# Crystals that contain tellurium: maximum atomic spin moments

Calculations with LDA in GPAW 26.7.0 give the maximum atomic spin moments of the 10 crystals that contain tellurium listed here. Before these calculations, the structures were relaxed with a different method, PBE+D3(BJ). The mean atomic mass in the table is not a result of the calculations but follows directly from the chemical formula. Not all of these crystals have necessarily been made. Such calculations cannot tell which can be, and some exist only on paper.

```
crystal       structure  mean atomic mass (u)  max. spin moment of an atom (μB)
HfVTe4             P2/m                123.31                              1.18
Re2TeSe2S          P3m1                115.00                              0.00
VBiTe2Se2          P2/m                112.18                              0.73
Ta2Mo2Te3Se5       P3m1                110.95                              0.00
NbFeTe3          P2_1/m                106.31                              1.83
VTe2          CdI2 type                102.05                              0.24
ReWTeS3            P3m1                 98.97                              0.00
FeTe             P4/nmm                 91.72                              1.87
Mn4Te3Se           P4mm                 85.19                              1.52
ReMoTeS3           P3m1                 84.32                              0.00
```

A mean maximum atomic spin moment of 0.00 μB is found for the 3 crystals that contain rhenium, against 1.05 μB for all other entries. Knowing the maximum atomic spin moment of a crystal in this table says little about its mean atomic mass.